Zinc-doped crystals: calculated distance to the site's neighbours and density of states near the Fermi level

Below are calculated values of the distance to the site's neighbours and density of states near the Fermi level for 9 zinc-doped crystals, obtained with r2SCAN in VASP 6.6.1.

| crystal | crystal structure | defect | mean distance to neighbours (Å) | DOS within 0.4 eV of the Fermi level (states/eV per atom) |
|---|---|---|---|---|
| Al5Mo | P6_322 | Zn-doped, cell of 36 atoms | 2.7636 | 0.19 |
| Al10WMo | P312 | Zn-doped, cell of 36 atoms | 2.7726 | 0.19 |
| SrAuSi3 | I4mm | Zn-doped, cell of 25 atoms | 2.5246 | 0.23 |
| La3Al11 | Immm | Zn-doped, cell of 28 atoms | 3.0849 | 0.32 |
| LaAl2Ge2 | P-3m1 | Zn-doped, cell of 30 atoms | 2.5765 | 0.33 |
| GaW3 | Pm-3n | Zn-doped, cell of 32 atoms | 2.7720 | 0.35 |
| In | I4/mmm | Zn-doped, cell of 27 atoms | 3.2599 | 0.41 |
| CaPt2 | cubic Laves | Zn-doped, cell of 24 atoms | 2.6322 | 0.52 |
| Pt | fcc | Zn-doped, cell of 27 atoms | 2.7523 | 1.30 |

Averaged over the 4 crystals that contain aluminium, the density of states near the Fermi level is 0.26 states/eV per atom, whereas the remaining crystals average 0.56 states/eV per atom. No consistent trend links the density of states near the Fermi level to the distance to the site's neighbours in these data.